Below are the lattice parameter a and density of 12 crystals of space group I-42m that contain sulfur. The values come from PBEsol calculations done in the unnamed plane-wave code, not from measurement.

```
crystal      a (Å)  density (g/cm³)
KNa2SbS4    7.1172              2.9
Li4CuAg3S4  5.8046              4.6
MgCd3S4     5.7799              4.2
ZnCd3S4     5.7086              4.8
Li4Cu3AgS4  5.6394              4.3
BeCd3S4     5.5798              4.6
ZnAu2SnS4   5.5364              6.6
CdCu2SnS4   5.5296              4.9
ZnAg2SnS4   5.4737              4.9
ScGaCu2S4   5.4581              4.0
TiZnCu2S4   5.3149              4.2
ZnGa2S4     5.1583              3.9
```

At the top of the range in lattice parameter a sits KNa2SbS4 with 7.1172 Å, and at the bottom ZnGa2S4 with 5.1583 Å. No clear tendency links the density to the lattice parameter a in this table.